## Data on crystals that contain oxygen: formation energies

The table below lists the formation energies of 8 crystals that contain oxygen, calculated with RPA@r2SCAN in VASP. Before these calculations, all structures had been relaxed with HSE06. No calculation is needed for the mean atomic mass, which is determined by the formula.

```
crystal,formation energy (eV/atom),mean atomic mass (u)
SrSnO3 (I4/mcm),-2.540,50.9
BaSrO2 (P4/mmm),-2.868,64.2
LiAgB2O4 (I-4),-2.003,25.1
KTaO3 (cubic perovskite),-2.878,53.6
YCuO2 (P6_3/mmc),-2.658,46.1
LaAlCu2O4 (C2/m),-2.209,44.6
NaNbO3 (P4mm),-2.640,32.8
NaNbO3 (cubic perovskite),-2.627,32.8
```

- On the whole, the mean atomic mass runs against the formation energy, with a higher formation energy usually accompanied by a lower mean atomic mass.
- For SrSnO3 and NaNbO3 (P4mm), the tendency is reversed. Although SrSnO3 has the higher formation energy (−2.540 eV/atom against −2.640 eV/atom), its mean atomic mass of 50.9 u is higher than that of NaNbO3 (P4mm), 32.8 u.
- At −2.003 eV/atom, the formation energy of LiAgB2O4 is the highest in the table, while KTaO3 has the lowest, −2.878 eV/atom.